This table covers 8 crystals of space group Pmmm. Their density and mean nearest-neighbour distance were calculated in UPET at the PET-MAD-S 1.6 level. The mean atomic mass column is taken from the formulas rather than computed.

<table>
<tr><th>crystal</th><th>density (g/cm³)</th><th>mean nearest-neighbour distance (Å)</th><th>mean atomic mass (u)</th></tr>
<tr><td>TiVSi2</td><td>4.7</td><td>2.5576</td><td>38.7</td></tr>
<tr><td>CdZnS2</td><td>5.5</td><td>2.5704</td><td>60.5</td></tr>
<tr><td>Ti3VSi2Ge2</td><td>5.6</td><td>2.5846</td><td>49.5</td></tr>
<tr><td>Ti3NbSi2Ge2</td><td>5.9</td><td>2.6104</td><td>54.7</td></tr>
<tr><td>Ti3TaSi2Ge2</td><td>7.1</td><td>2.6045</td><td>65.7</td></tr>
<tr><td>Al3NiRu2</td><td>7.4</td><td>2.5231</td><td>57.0</td></tr>
<tr><td>GaCdCu</td><td>7.6</td><td>2.5661</td><td>81.9</td></tr>
<tr><td>NiCu3</td><td>9.3</td><td>2.4871</td><td>62.3</td></tr>
</table>

Of all entries, NiCu3 has the highest density, at 9.3 g/cm³, and TiVSi2 the lowest, at 4.7 g/cm³. On the whole, entries whose mean atomic mass is higher also show a higher density. Despite a mean atomic mass of 60.5 u, higher than the 54.7 u of Ti3NbSi2Ge2, CdZnS2 has a density of 5.5 g/cm³, which is lower than the 5.9 g/cm³ of Ti3NbSi2Ge2. CdZnS2 is the less dense of the two even though its atoms are heavier. The reason is that they take up more room, 18.197 Å³ per atom against 15.443 Å³ for Ti3NbSi2Ge2. Mean density: 5.8 g/cm³ for the 4 crystals that contain titanium, 7.5 g/cm³ for the others. Down the group, the density rises at every step: Ti3VSi2Ge2 5.6 g/cm³, Ti3NbSi2Ge2 5.9 g/cm³, Ti3TaSi2Ge2 7.1 g/cm³.